A computational survey of mean nearest-neighbour distance and band gap in sheets that contain indium

Using rSCAN within VASP 6.6.1, we calculated the mean nearest-neighbour distance and band gap of 9 sheets that contain indium. The results are collected in the table.

```
crystal,mean nearest-neighbour distance (Å),band gap (eV)
InBiTe2Se,2.9636,0.977
InSbTe2S,2.8515,0.748
InTe,2.8262,1.804
InSe,2.6507,1.898
InSbTe2Se,2.9043,0.449
InBiTe2S,2.8790,0.820
TaInPCl,2.5153,0.000
InS,2.5253,2.309
In3BiTe3Se3,2.7775,0.438
```

A comparison of the mean nearest-neighbour distance with the band gap yields no discernible pattern across this set. The band gap ranges from 0.000 eV for TaInPCl to 2.309 eV for InS. TaInPCl and InS are almost identical in mean nearest-neighbour distance, with 2.5153 Å and 2.5253 Å, but differ markedly in band gap: 0.000 eV against 2.309 eV.